# Computed mean nearest-neighbour distance, band gap and density for crystals that contain nitrogen

Calculated values of the mean nearest-neighbour distance, band gap and density are reported for 10 crystals that contain nitrogen. The unnamed code was used throughout, with r2SCAN+rVV10 as the method. The values of the mean atomic mass follow from the formula of each crystal and are not computed quantities.

```
crystal    structure  mean nearest-neighbour distance (Å)  mean atomic mass (u)  band gap (eV)  density (g/cm³)
ZrHf3N4         Pmmm                                 2.25                 85.34           0.00           12.184
RuMo3CN3        P3m1                                 2.10                 55.37           0.00            9.132
ZrSnN2Cl2       Pmm2                                 2.27                 51.47           1.92            4.396
YSc4GaN6        Cmmm                                 2.22                 35.21           0.58            5.016
TiN        rock salt                                 2.11                 30.94           0.00            5.450
YAl2N3         P-3m1                                 2.14                 30.82           0.93            4.975
ScN        rock salt                                 2.24                 29.48           0.30            4.329
Sc3AlN4        P-43m                                 2.00                 27.23           2.91            3.397
B4AsN3         P-43m                                 1.69                 20.02           1.00            4.319
AlB2N3           R32                                 1.53                 15.10           2.61            2.525
```

Crystals with a larger mean nearest-neighbour distance tend to have a higher mean atomic mass as well. Contrary to this tendency, ScN has a larger mean nearest-neighbour distance than RuMo3CN3 (2.24 Å against 2.10 Å), while its mean atomic mass is lower (29.48 u against 55.37 u). A similar mean nearest-neighbour distance does not imply a similar mean atomic mass, as shown by ZrHf3N4 (2.25 Å, 85.34 u) and ScN (2.24 Å, 29.48 u). The mean nearest-neighbour distance ranges from 1.53 Å for AlB2N3 to 2.27 Å for ZrSnN2Cl2.